Calculated density and Poisson's ratio of crystals that contain tin

For 6 crystals that contain tin, the density and Poisson's ratio given below were calculated with SevenNet-0, using SevenNet.

```
crystal	density (g/cm³)	Poisson's ratio
Nb4NiSn (P4/mcc)	8.5	0.422
In2CuSnO6 (P-6m2)	6.5	0.413
Zn2SnF6 (P-62m)	4.6	0.364
Si3Ge2SnC2 (Pm)	4.7	0.331
TiSnPb2O6 (Fm-3m)	8.5	0.324
SnPb2Se3 (P-3m1)	7.3	0.310
```

The highest and lowest values of the Poisson's ratio are those of Nb4NiSn (0.422) and SnPb2Se3 (0.310). No clear relation between the Poisson's ratio and the density is apparent in the table.